### Films with (001) faces and their calculated density of states near the Fermi level and work function

Each of the 11 films with (001) faces in the table was calculated with PBEsol using Quantum ESPRESSO, and the columns give their density of states near the Fermi level and work function. Before these calculations, the structures were relaxed with a different method, PBE.

| crystal | crystal structure | film | DOS within 0.2 eV of the Fermi level (states/eV per atom) | work function (eV) |
|---|---|---|---|---|
| CaC2(001) | Cmcm | 11.9 Å | 0.24 | 2.52 |
| Al2Pd3Pt(001) | – | 7 Å, Pt at the surface | 0.43 | 5.01 |
| ZrTi4N5(001) | I4/m | 4.3 Å | 0.48 | 2.57 |
| V2WB3(001) | – | 9 Å, W at the surface | 0.55 | 4.39 |
| Ta(001) | bcc | 6.6 Å | 1.28 | 3.94 |
| Cu(001) | fcc | 9.1 Å | 0.29 | 4.62 |
| Al2CuAgAu(001) | – | 9 Å, Au at the surface | 0.32 | 4.56 |
| NbC(001) | rock salt | 11.2 Å | 0.37 | 3.80 |
| MnO(001) | rock salt | 13.3 Å | 0.38 | 3.22 |
| TiSiGe(001) | C2/c | 6.5 Å | 1.00 | 4.04 |
| ScN(001) | rock salt | 15.8 Å | 0.02 | 3.64 |

The density of states near the Fermi level ranges from 0.02 states/eV per atom for ScN(001) to 1.28 states/eV per atom for Ta(001). For these crystals, the work function and the density of states near the Fermi level appear to be unrelated.